Take 8 crystals that contain arsenic. Their minimum direct gaps, as listed below, were obtained from HSE12 calculations in VASP. One point on the geometry. The structures come from an earlier relaxation with r2SCAN. The mean atomic mass needs no calculation of this kind. You can read it off the formula.

| crystal | minimum direct gap (eV) | mean atomic mass (u) |
|---|---|---|
| Ga2In5As7 (R3m) | 0.61 | 88 |
| CdSnAsP (I2_12_12_1) | 0.96 | 84 |
| Al2Ga4Sb3As3 (P3m1) | 0.77 | 77 |
| MgSnAsP (I2_12_12_1) | 1.93 | 62 |
| BaBe2As2 (I4/mmm) | 1.06 | 61 |
| B3Sb2As (P3m1) | 2.03 | 58 |
| Al2CuAsSe2 (I-4m2) | 2.18 | 58 |
| NaLi2As (Heusler) | 2.74 | 28 |

In the table, NaLi2As has the largest minimum direct gap. That value is 2.74 eV. At the other end sits Ga2In5As7, with 0.61 eV. Now compare the minimum direct gap with the mean atomic mass. Crystals whose minimum direct gap is larger mostly have a lower mean atomic mass. This is a tendency, not a strict rule. Not every pair follows this. For CdSnAsP, the minimum direct gap is 0.96 eV, above the 0.77 eV of Al2Ga4Sb3As3. But the mean atomic mass of CdSnAsP is 84 u, which is higher than the 77 u of Al2Ga4Sb3As3.